Band gaps of crystals that contain magnesium

This table holds calculated band gaps for 14 crystals that contain magnesium. The method was LDA, and the program GPAW. Structural relaxation had been carried out earlier with rev-vdW-DF2, not with the method of these calculations. The mean atomic mass requires no calculation of the kind described here. It is fixed by the formula.

\begin{tabular}{lrrr}
\hline
crystal & structure & band gap (eV) & mean atomic mass (u) \\
\hline
MgSn2Se3 & P4/nmm & 0.0 & 83.11 \\
Mg2CdPbO4 & P4mm & 0.2 & 54.03 \\
MgZnSnO3 & P4mm & 0.2 & 42.73 \\
MgSn2S3 & P4/nmm & 0.4 & 59.65 \\
MgCdGe2O4 & P4mm & 0.5 & 43.25 \\
MgGeTeSe & P-6m2 & 0.6 & 75.88 \\
MgCdO2 & P4/nmm & 0.7 & 42.18 \\
MgSn5O6 & P4mm & 0.7 & 59.49 \\
MgPbS2 & R3m & 1.1 & 73.91 \\
MgTi2GeO6 & R3 & 1.6 & 28.87 \\
MgGeO2 & Cmc2\_1 & 1.7 & 32.23 \\
MgO & P4/mmm & 1.8 & 20.15 \\
MgGeO2 & C2/m & 2.2 & 32.23 \\
MgCl2 & R-3m & 5.1 & 31.74 \\
\hline
\end{tabular}

As a tendency, the crystals whose mean atomic mass is higher show a smaller band gap. An exception is found in MgPbS2 and MgZnSnO3: the mean atomic mass of MgPbS2 is higher (73.91 u against 42.73 u), but its band gap of 1.1 eV is larger than the 0.2 eV of MgZnSnO3. With a mean atomic mass of 32.23 u, MgGeO2 (Cmc2_1) is close to MgCl2 (31.74 u). The band gap of the two is nonetheless quite different, 1.7 eV for MgGeO2 (Cmc2_1) and 5.1 eV for MgCl2. The band gap ranges from 0.0 eV for MgSn2Se3 to 5.1 eV for MgCl2.